None of the numbers in this table were measured. They are the volume per atom, maximum zone-centre phonon frequency without LO shift and density of 9 crystals that contain sulfur, computed with CHGNet 0.3.0 in the chgnet package.

```json
[
  {"crystal": "Pb4Se3S", "structure": "Pm-3m", "volume per atom (Å³)": 29.31, "max. phonon at Γ, no LO shift (cm⁻¹)": 55.82, "density (g/cm³)": 7.8},
  {"crystal": "Sn4Se3S", "structure": "Pm-3m", "volume per atom (Å³)": 27.14, "max. phonon at Γ, no LO shift (cm⁻¹)": 61.54, "density (g/cm³)": 5.7},
  {"crystal": "Zn4Se3S", "structure": "Pm-3m", "volume per atom (Å³)": 18.51, "max. phonon at Γ, no LO shift (cm⁻¹)": 119.58, "density (g/cm³)": 5.9},
  {"crystal": "Sn3Se2S", "structure": "P-3m1", "volume per atom (Å³)": 26.84, "max. phonon at Γ, no LO shift (cm⁻¹)": 139.26, "density (g/cm³)": 5.6},
  {"crystal": "NdS", "structure": "rock salt", "volume per atom (Å³)": 23.79, "max. phonon at Γ, no LO shift (cm⁻¹)": 193.72, "density (g/cm³)": 6.2},
  {"crystal": "SnPb3S4", "structure": "Cmmm", "volume per atom (Å³)": 26.62, "max. phonon at Γ, no LO shift (cm⁻¹)": 243.10, "density (g/cm³)": 6.8},
  {"crystal": "MgS", "structure": "P6_3mc", "volume per atom (Å³)": 23.07, "max. phonon at Γ, no LO shift (cm⁻¹)": 276.96, "density (g/cm³)": 2.0},
  {"crystal": "SnS2", "structure": "Fd-3m", "volume per atom (Å³)": 24.85, "max. phonon at Γ, no LO shift (cm⁻¹)": 291.00, "density (g/cm³)": 4.1},
  {"crystal": "ZrSO", "structure": "half-Heusler", "volume per atom (Å³)": 16.13, "max. phonon at Γ, no LO shift (cm⁻¹)": 389.81, "density (g/cm³)": 4.8}
]
```

On the whole, the volume per atom and the maximum zone-centre phonon frequency without LO shift move in opposite directions: where the volume per atom is larger, the maximum zone-centre phonon frequency without LO shift is usually lower. The tendency does not hold everywhere. Compared with Zn4Se3S, SnPb3S4 has a larger volume per atom (26.62 Å³ against 18.51 Å³) but a higher maximum zone-centre phonon frequency without LO shift (243.10 cm⁻¹ against 119.58 cm⁻¹). The crystals Sn4Se3S and SnPb3S4 have nearly the same volume per atom, 27.14 Å³ and 26.62 Å³, yet their maximum zone-centre phonon frequency without LO shift differs clearly: 61.54 cm⁻¹ against 243.10 cm⁻¹. The maximum zone-centre phonon frequency without LO shift ranges from 55.82 cm⁻¹ for Pb4Se3S up to 389.81 cm⁻¹ for ZrSO.